Calculated Poisson's ratio, formation energy and Debye temperature: crystals that contain silicon

Each row holds one of 6 crystals that contain silicon. The columns give Poisson's ratio, formation energy and Debye temperature. The values come from calculations with PBEsol in Quantum ESPRESSO.

```
crystal    structure  Poisson's ratio  formation energy (eV/atom)  elastic Debye temperature (K)
Ti2SiGeO8      I-4m2            0.326                     −2.5939                          694.9
Si3SnO8         Cmmm            0.244                     −2.4348                          890.5
Ni3IrSi8       Pm-3m            0.332                     −0.4860                          463.1
SrAl2Si2       P-3m1            0.242                     −0.3071                          425.5
InSiP            R3m            0.270                     −0.0824                          357.5
SiGe3          P-4m2            0.212                      0.0104                          398.0
```

The Debye temperature and the formation energy tend to move in opposite directions in this table. Compare Si3SnO8 with Ti2SiGeO8. The Debye temperature of Si3SnO8 is higher: 890.5 K against 694.9 K. The formation energy of Si3SnO8 is higher: −2.4348 eV/atom against −2.5939 eV/atom. At 0.0104 eV/atom, SiGe3 has the highest formation energy in the table. At the other end stands Ti2SiGeO8, with −2.5939 eV/atom.